# Calculated effective hole mass and mean nearest-neighbour distance of crystals of space group Amm2

Using the unnamed code with PBE, the effective hole mass and mean nearest-neighbour distance were computed for 20 crystals of space group Amm2. The table below summarises the results.

| crystal | hole mass (mₑ) | mean nearest-neighbour distance (Å) |
|---|---|---|
| Sc3BiSe2O4 | 0.7 | 2.309 |
| CaHf2SnO6 | 1.8 | 2.071 |
| CaTi2PbSeO5 | 0.6 | 2.041 |
| Sc6Al3GaN10 | 0.3 | 2.129 |
| NbAlPb2O6 | 0.6 | 2.063 |
| Ba2VSbO6 | 1.8 | 1.962 |
| SrPbBi4O8 | 1.0 | 2.339 |
| Be3HgO4 | 1.1 | 1.671 |
| RbK5S6 | 2.1 | 2.685 |
| CsLaZr2O6 | 1.4 | 2.213 |
| Sc6AlGa3N10 | 0.3 | 2.158 |
| GePN3 | 0.9 | 1.696 |
| TaPb2BiO6 | 0.7 | 2.072 |
| Ge4Sn2TeSeS4 | 0.2 | 2.601 |
| ScTaPb2O6 | 0.6 | 2.053 |
| SrSc4PbO8 | 1.7 | 2.157 |
| SnP2H5CI3 | 0.8 | 1.853 |
| SrLa4PbO8 | 2.8 | 2.409 |
| ScNbPb2O6 | 0.6 | 2.042 |
| SrY4PbO8 | 1.9 | 2.287 |

The effective hole mass ranged from 0.2 mₑ for Ge4Sn2TeSeS4 to 2.8 mₑ for SrLa4PbO8. Within this table, the mean nearest-neighbour distance showed no consistent dependence on the effective hole mass. The series SrSc4PbO8 1.7 mₑ, SrY4PbO8 1.9 mₑ, SrLa4PbO8 2.8 mₑ differed only in one element, taken from successive rows of the same group, and showed a rise in effective hole mass at each step. For the 4 crystals in the table that contain strontium, the effective hole mass averaged 1.8 mₑ. The remaining crystals averaged 0.9 mₑ.